## Calculated volume per atom and density for crystals that contain oxygen

For 10 crystals that contain oxygen, the volume per atom and density were calculated at the PET-OMAD-S level using UPET. The results are collected in the following table. The mean atomic mass follows from the formula alone and is not computed.

| crystal | structure | volume per atom (Å³) | density (g/cm³) | mean atomic mass (u) |
|---|---|---|---|---|
| Ta3WO8 | Cmmm | 11.50 | 10.280 | 71.2 |
| Cd2SnO4 | Imma | 14.00 | 6.908 | 58.2 |
| TaNbTl2S5O | Pmmm | 20.74 | 6.878 | 85.9 |
| TiSn3O8 | I-42m | 11.02 | 6.683 | 44.3 |
| SiGeSn2O8 | Pmmm | 10.49 | 6.151 | 38.8 |
| Ba2SO | P4/mmm | 27.19 | 4.928 | 80.7 |
| CaZnO2 | P4/mmm | 11.68 | 4.887 | 34.4 |
| Mg3ZnO4 | Cmmm | 9.46 | 4.436 | 25.3 |
| VAlO4 | I-4m2 | 10.10 | 3.888 | 23.7 |
| Ca3SiO | Imma | 20.22 | 2.698 | 32.9 |

As a rule, though not without exception, a crystal with a higher mean atomic mass also has a higher density. An exception: TaNbTl2S5O has a higher mean atomic mass than Ta3WO8 (85.9 u and 71.2 u), but the density of TaNbTl2S5O, 6.878 g/cm³, is lower than that of Ta3WO8, 10.280 g/cm³. Why is TaNbTl2S5O less dense than Ta3WO8 despite its heavier atoms? Its atoms take up more room (20.74 Å³ against 11.50 Å³), and density is mean atomic mass over volume per atom. Of all entries, Ta3WO8 has the highest density (10.280 g/cm³) and Ca3SiO the lowest (2.698 g/cm³).